### Comparing mean nearest-neighbour distance, band gap and ionisation energy in films that contain oxygen

This table collects calculated values for 14 films that contain oxygen. The properties shown are mean nearest-neighbour distance, band gap and ionisation energy, and every value comes from PBE calculations in Quantum ESPRESSO 7.5.

| crystal | crystal structure | film | mean nearest-neighbour distance (Å) | band gap (eV) | ionisation energy (eV) |
|---|---|---|---|---|---|
| Cu2O(111) | Pn-3m | 9.9 Å | 1.8582 | 0.525 | 4.83 |
| HfGeO4(010) | Cmmm | 13.4 Å | 1.9439 | 1.373 | 7.32 |
| TaNO(001) | C2/m | 19.3 Å | 1.9505 | 1.701 | 6.04 |
| TiGeO4(010) | Cmmm | 6.5 Å | 1.8570 | 1.814 | 7.82 |
| Y2O3(0001) | R-3c | 5.0 Å | 2.1121 | 2.006 | 3.36 |
| NbVO5(010) | Cm | 5.6 Å | 1.7332 | 2.124 | 7.17 |
| MgTiO3(0001) | – | 9 Å, Ti at the surface | 1.8628 | 2.236 | 4.27 |
| SiO2(100) | P4_12_12 | 12.7 Å | 1.5938 | 2.417 | 6.94 |
| PbSbAsO6(11-20) | P312 | 10.4 Å | 1.9350 | 2.432 | 7.20 |
| TiO2(001) | P4_2/mnm | 8.9 Å | 1.8051 | 2.506 | 6.39 |
| TaNbO5(010) | Cm | 7.7 Å | 1.8683 | 2.509 | 6.48 |
| CaTi2O5(010) | Pmmn | 17.6 Å | 1.8834 | 2.809 | 6.68 |
| ZrO2(100) | P4_2/nmc | 16.3 Å | 2.0596 | 3.422 | 5.67 |
| ZrHfO4(100) | P2_1 | 10.2 Å | 2.0418 | 3.520 | 7.24 |

In this table, the mean nearest-neighbour distance and the band gap do not seem to be related in any clear way. Looking only at the mean nearest-neighbour distance, we could hardly tell Cu2O(111) (1.8582 Å) from TaNbO5(010) (1.8683 Å). Their band gap, however, is clearly different, with 0.525 eV for Cu2O(111) and 2.509 eV for TaNbO5(010). Among these crystals, the band gap is largest for ZrHfO4(100), where it reaches 3.520 eV. It is smallest for Cu2O(111), at 0.525 eV.